## The lattice parameter b, effective electron mass and lattice parameter a of crystals of space group P2_1/m that contain nitrogen

The following table summarises calculated lattice parameter b, effective electron mass and lattice parameter a for 6 crystals of space group P2_1/m that contain nitrogen, obtained with r2SCAN in the unnamed code.

| crystal | b (Å) | electron mass (mₑ) | a (Å) |
|---|---|---|---|
| GeSn2N4 | 3.31 | 0.150 | 8.539 |
| SiSn2N4 | 3.23 | 0.229 | 8.416 |
| Ge2SnN4 | 3.19 | 0.202 | 8.267 |
| SiGeSnN4 | 3.12 | 0.291 | 8.094 |
| Th2BrN2Cl | 4.09 | 0.710 | 7.361 |
| YGa2N3 | 3.17 | 0.259 | 5.710 |

The lattice parameter a and the effective electron mass broadly move in opposite directions. Where the lattice parameter a is larger, the effective electron mass is usually smaller. The trend does not hold for every pair. For SiSn2N4 the lattice parameter a is 8.416 Å, larger than the 8.267 Å of Ge2SnN4, but the effective electron mass of SiSn2N4 is 0.229 mₑ, which is larger than the 0.202 mₑ found for Ge2SnN4. At 0.710 mₑ, the effective electron mass of Th2BrN2Cl is largest among these crystals, and at 0.150 mₑ, that of GeSn2N4 is smallest.